# Crystals that contain aluminium: shear modulus and formation energy

The following table collects the calculated shear modulus and formation energy of 8 crystals that contain aluminium. The calculations were carried out in VASP at the optB86b-vdW level.

| crystal | shear modulus (GPa) | formation energy (eV/atom) |
|---|---|---|
| Al4PN3 (P-43m) | 84.82 | −1.08 |
| AlRu2Si (P4/mmm) | 121.76 | −0.67 |
| Sc4Al3Ru (Im-3m) | 56.56 | −0.51 |
| AlAs (zinc blende) | 38.83 | −0.49 |
| AlPt7 (Fm-3m) | 69.09 | −0.34 |
| AlRh7 (Fm-3m) | 143.81 | −0.26 |
| KNaAl2Ge2 (P4mm) | 10.26 | −0.22 |
| AlIr7 (Fm-3m) | 196.61 | −0.22 |

No systematic dependence of the shear modulus on the formation energy can be discerned among the crystals listed. The highest shear modulus in the table belongs to AlIr7, with 196.61 GPa, and the lowest to KNaAl2Ge2, with 10.26 GPa.